Minimum optical phonon frequency, volume per atom, maximum zone-centre phonon frequency without LO shift and bulk modulus of crystals that contain germanium

Calculations with PBEsol in VASP 6.6.1 gave minimum optical phonon frequency, volume per atom, maximum zone-centre phonon frequency without LO shift and bulk modulus for 8 crystals that contain germanium. The results are listed below.

```
crystal                min. optical phonon at Γ (cm⁻¹)  volume per atom (Å³)  max. phonon at Γ, no LO shift (cm⁻¹)  bulk modulus (GPa)
Be2Ge (antifluorite)                               366                 12.64                                 388.0                97.5
LiGaGe (half-Heusler)                              216                 17.45                                 312.4                55.2
Co3NiSi3Ge (R3)                                    170                 11.01                                 420.8               217.9
SrMgGe (half-Heusler)                              169                 28.23                                 196.8                38.5
TaVGe (P3m1)                                       121                 16.05                                 298.8               167.6
GeSn2C (P-4m2)                                      70                 21.64                                 474.4                78.3
Si3GeSn2 (I-4m2)                                    61                 24.97                                 366.8                66.6
K2BaGeO4 (I-4)                                      25                 19.93                                 697.5                40.0
```

A larger volume per atom mostly goes with a lower bulk modulus. Compare GeSn2C and LiGaGe. For GeSn2C, the volume per atom is 21.64 Å³, for LiGaGe it is 17.45 Å³. So the volume per atom of GeSn2C is larger. But the bulk modulus of GeSn2C, 78.3 GPa, is higher than that of LiGaGe, 55.2 GPa. The volume per atom is largest for SrMgGe (28.23 Å³) and smallest for Co3NiSi3Ge (11.01 Å³).